### Defect formation energy and gap between filled and empty levels in point defects in crystals that contain aluminium

For 14 point defects in crystals that contain aluminium, defect formation energy and gap between filled and empty levels were calculated with r2SCAN, using GPAW. The results are collected below.

| crystal | crystal structure | defect | defect formation energy (eV) | gap between filled and empty levels (eV) |
|---|---|---|---|---|
| AlIn5N6 | P3m1 | Al-on-In antisite (site 4 of 5), cell of 36 atoms | -2.78 | 0.32 |
| Al8Sb4As3P | C2 | F interstitial, cell of 33 atoms | -2.77 | 0.00 |
| Al3Sb2As | Imm2 | As-on-Sb antisite, cell of 30 atoms | -0.58 | 1.43 |
| Sr2Al7In | C222 | H interstitial, cell of 31 atoms | 0.37 | 0.00 |
| YScAl2N4 | P2/m | Al-on-Y antisite, cell of 32 atoms | 0.85 | 1.41 |
| Al8Te4SeS3 | – | Al vacancy (site 3 of 4), sheet, cell of 31 atoms | 1.44 | 0.00 |
| AlF3 | ReO3 type | F interstitial, cell of 33 atoms | 1.71 | 0.00 |
| AlInS3 | R3c | Al interstitial, cell of 31 atoms | 1.98 | 0.00 |
| AlIn5As6 | P3m1 | As-on-In antisite (site 5 of 5), cell of 36 atoms | 2.08 | 0.06 |
| InAlSb2 | P-4m2 | Al-on-Sb antisite, cell of 32 atoms | 2.40 | 0.00 |
| AlIn4As4P | Cm | Ar interstitial, cell of 31 atoms | 3.44 | 0.62 |
| AlP | wurtzite | Al-on-P antisite, cell of 36 atoms | 6.26 | 0.14 |
| Al5HO8 | P6_3mc | O vacancy (site 2 of 4), cell of 27 atoms | 7.21 | 3.47 |
| Al3InO6 | R3 | Al vacancy (site 2 of 3), cell of 39 atoms | 12.90 | 0.09 |

No consistent trend connects the gaps between filled and empty levels to the defect formation energies in this set. No crystal in the table exceeds the defect formation energy of the Al vacancy in Al3InO6, 12.90 eV, and none falls below that of the Al-on-In antisite in AlIn5N6, -2.78 eV. Only neutral defects are considered, and the reference for exchanged atoms is the pure elements.